The volume per atom and density were calculated for 7 crystals with the cubic perovskite structure. The method is PBE. The program is VASP. Mean atomic mass is fixed by the formula. It is not an output of the calculations.

| crystal | mean atomic mass (u) | volume per atom (Å³) | density (g/cm³) |
|---|---|---|---|
| KZrCl3 | 47 | 26.9 | 2.9 |
| RuBrF3 | 48 | 14.6 | 5.4 |
| CsCdF3 | 60 | 19.0 | 5.3 |
| CrBiF3 | 64 | 20.3 | 5.2 |
| NaSnBr3 | 76 | 39.9 | 3.2 |
| NbVTe3 | 105 | 31.5 | 5.5 |
| CaHfTe3 | 120 | 35.0 | 5.7 |

Crystals with a higher mean atomic mass mostly have a larger volume per atom. Compare CsCdF3 and KZrCl3. CsCdF3 has a higher mean atomic mass, 60 u against 47 u. Yet its volume per atom is smaller, 19.0 Å³ against 26.9 Å³. The volume per atom ranges from 14.6 Å³ for RuBrF3 to 39.9 Å³ for NaSnBr3. The mean volume per atom is 18.0 Å³ for the crystals that contain fluorine. There are 3 of them. The mean for all other crystals is 33.3 Å³.